## Computed band gaps for a set of crystals of four elements

Below we give the band gaps for 11 crystals of four elements, as calculated with MS2 in GPAW. Before computing these values, we optimize the structures with HSE06. Unlike the other columns, the mean atomic mass is not a calculated result. It follows from the formula alone.

```
crystal,structure,band gap (eV),mean atomic mass (u)
Cu2ZnSnS4,I-4,0.4,54.9
Al3CuP2Te2,P-4m2,0.7,57.7
RhIrSb2Se2,P2_1,1.0,116.1
Al2CuAsSe2,I-4m2,1.1,58.4
Al3CuP2Se2,P-4m2,1.1,45.5
Al2CuAsS2,I-4m2,1.2,42.8
AgHgSI,Pmma,1.5,116.9
Ca2GaAgSe4,I-42m,1.6,71.7
Sr2AgAuO4,C2/m,1.7,68.0
Sr2LiAuO4,P4/mmm,1.9,55.4
Ba2ZrSnO6,Fm-3m,4.7,58.1
```

Ba2ZrSnO6 has the largest band gap in the table (4.7 eV), and Cu2ZnSnS4 has the smallest band gap (0.4 eV). In this set, the band gap does not follow the mean atomic mass in any evident way.

The 3 crystals that contain oxygen have a mean band gap of 2.8 eV, and the remaining ones a mean band gap of 1.1 eV. Al3CuP2Te2 and Ba2ZrSnO6 show that a similar mean atomic mass (57.7 u, 58.1 u) does not imply a similar band gap (0.7 eV, 4.7 eV).